Calculated values of ionisation energy, electron affinity, mean nearest-neighbour distance and surface energy for 9 films that contain magnesium are given below. All runs used PBEsol in VASP.

```
crystal,crystal structure,film,ionisation energy (eV),electron affinity (eV),mean nearest-neighbour distance (Å),surface energy (J/m²)
MgSe(110),zinc blende,16.8 Å,6.304,3.7,2.541,0.505
Mg3HgSe2S2(11-20),P3m1,8.3 Å,6.054,4.1,2.456,0.426
MgZn2O3(010),Imm2,4.8 Å,5.921,4.0,1.882,1.105
MgCdSe2(11-20),P3m1,10.7 Å,5.921,4.1,2.558,0.382
Mg2SeS(110),P4/mmm,5.3 Å,5.737,2.9,2.574,0.371
MgSiP2(110),I-42d,16.2 Å,5.474,4.3,2.299,0.880
Mg3Se2S(10-10),P-3m1,6.6 Å,4.229,3.5,2.440,1.049
KMgSb(10-10),P6_3mc,4.2 Å,3.496,2.6,2.861,0.414
Na2MgSn(10-10),P6_3/mmc,4.3 Å,2.648,2.6,2.854,0.521
```

The mean nearest-neighbour distance ranged from 1.882 Å for MgZn2O3(010) up to 2.861 Å for KMgSb(10-10). A higher surface energy tended to go with a smaller mean nearest-neighbour distance in this table. KMgSb(10-10) and Mg2SeS(110) were one exception. Although KMgSb(10-10) had the higher surface energy (0.414 J/m², against 0.371 J/m² for Mg2SeS(110)), its mean nearest-neighbour distance of 2.861 Å was larger than the 2.574 Å of Mg2SeS(110).